### The density and mean nearest-neighbour distance of crystals of space group R3m

The table below lists the density and mean nearest-neighbour distance of 6 crystals of space group R3m, which I calculated with AM05 in ABINIT 10.8.3. The mean atomic mass is taken from the formula, so it is not a calculated result like the rest of the table.

\begin{tabular}{lrrr}
\hline
crystal & density (g/cm³) & mean atomic mass (u) & mean nearest-neighbour distance (Å) \\
\hline
HfSiC2 & 7.40 & 58 & 1.9616 \\
Zn2TeSe & 5.51 & 84 & 2.4958 \\
Mg2TeSe & 3.53 & 64 & 2.6384 \\
B2PN & 3.18 & 17 & 1.6821 \\
Ca2TeSe & 3.05 & 72 & 2.8872 \\
Al2PN & 2.75 & 25 & 2.0258 \\
\hline
\end{tabular}

At one end of the range in mean nearest-neighbour distance stands Ca2TeSe with 2.8872 Å, at the other B2PN with 1.6821 Å. Where the mean nearest-neighbour distance is larger, the mean atomic mass is mostly higher as well. I would point to Mg2TeSe and Zn2TeSe as a case that goes against this. Although Mg2TeSe has the larger mean nearest-neighbour distance (2.6384 Å, compared with 2.4958 Å), its mean atomic mass (64 u) is lower than that of Zn2TeSe (84 u).